The values in the table were obtained from PBEsol calculations in the unnamed code and cover the formation energy and mean nearest-neighbour distance of 19 crystals of space group Cmmm that contain oxygen. The mean atomic mass in the table was not a result of the calculations but followed from the formula of each crystal.

```
crystal     formation energy (eV/atom)  mean nearest-neighbour distance (Å)  mean atomic mass (u)
Ba3HfTi2O9                      −3.282                                2.144                 55.35
TiTaO4                          −2.927                                1.996                 48.80
TiTa2NbO8                       −2.767                                2.010                 52.56
Zr2VWO8                         −2.747                                1.975                 45.44
NaTa2O5                         −2.658                                2.075                 58.11
HfSnO4                          −2.619                                2.074                 60.20
TiV3O8                          −2.589                                1.903                 27.39
TaV3O8                          −2.561                                1.933                 38.48
Ti3PbO8                         −2.512                                1.965                 39.90
TiNbMn2O8                       −2.344                                1.917                 31.55
SiGeO4                          −2.243                                1.808                 27.45
VWO4                            −2.219                                1.937                 49.80
TiIrO4                          −1.940                                1.968                 50.68
BiVO4                           −1.686                                1.939                 53.99
RuWO4                           −1.592                                1.957                 58.15
Zr4C3O                          −1.457                                2.300                 52.12
SrCo2O3                         −1.451                                1.961                 42.25
ZnSn3O4                         −0.919                                2.291                 60.69
Sb4TeSO4                        −0.854                                2.440                 71.07
```

In this table, the mean atomic mass and the formation energy showed no clear relation. Averaged over the 7 crystals that contain titanium, the formation energy was −2.623 eV/atom. For the other crystals, the mean was −1.917 eV/atom.